## Table of work function and mean nearest-neighbour distance for films that contain carbon

This table covers 9 films that contain carbon. For each crystal it gives the work function and mean nearest-neighbour distance. The values come from calculations with PBEsol, run in VASP 6.6.1.

```
crystal         crystal structure                   film  work function (eV)  mean nearest-neighbour distance (Å)
LiB2C4(010)                  Amm2                 11.8 Å                 5.9                                 1.57
Si3PbC4(11-20)               P3m1                  4.8 Å                 4.7                                 1.85
TaSiC2(11-20)                 R3m                  4.8 Å                 4.5                                 1.89
TaNbCN(11-20)                P3m1                  8.9 Å                 4.3                                 2.13
Zr3C2(0001)                  R-3c                  5.4 Å                 4.2                                 2.02
TiC(10-10)               P6_3/mmc                  6.2 Å                 3.7                                 2.02
Na3C2O4(010)                    –  8 Å, C at the surface                 3.2                                 1.58
SrMg2CO(11-20)               P3m1                  5.6 Å                 3.1                                 2.17
Zr2NbCN2(010)                Imm2                  9.0 Å                 2.8                                 2.17
```

The work function ranges from 2.8 eV for Zr2NbCN2(010) to 5.9 eV for LiB2C4(010). In most cases, the crystal with the larger mean nearest-neighbour distance has the smaller work function.

TaNbCN(11-20) and Na3C2O4(010) go against this tendency. The mean nearest-neighbour distance of TaNbCN(11-20) is larger, at 2.13 Å against 1.58 Å. Yet its work function is larger, at 4.3 eV against 3.2 eV. LiB2C4(010) has a mean nearest-neighbour distance of 1.57 Å, close to the 1.58 Å of Na3C2O4(010). Its work function of 5.9 eV is clearly apart from the 3.2 eV of Na3C2O4(010).